**Computed densities of states near the Fermi level of crystals of space group F222**

In this experiment 7 crystals of space group F222 were calculated with LDA in GPAW 26.7.0, and their densities of states near the Fermi level are set out below. Geometries were taken from a prior relaxation with r2SCAN. The mean atomic mass is fixed by the composition and is not an outcome of the calculations.

```
crystal     mean atomic mass (u)  DOS within 0.2 eV of the Fermi level (states/eV per atom)
HfSiGe                        93                                                       0.32
TiTaSi2Ge2                    72                                                       0.30
ZrSiGe                        64                                                       0.34
TiTaSi4                       57                                                       0.26
VSiGe                         51                                                       0.59
TiSiGe                        50                                                       0.37
TiNbSi4                       42                                                       0.26
```

- Each step down the group gives a lower value of density of states near the Fermi level: TiSiGe 0.37 states/eV per atom, ZrSiGe 0.34 states/eV per atom, HfSiGe 0.32 states/eV per atom.
- As far as this table goes, the density of states near the Fermi level does not follow the mean atomic mass in any clear way.
- Similar values of mean atomic mass need not imply similar values of density of states near the Fermi level: VSiGe and TiSiGe have 51 u and 50 u, but 0.59 states/eV per atom and 0.37 states/eV per atom.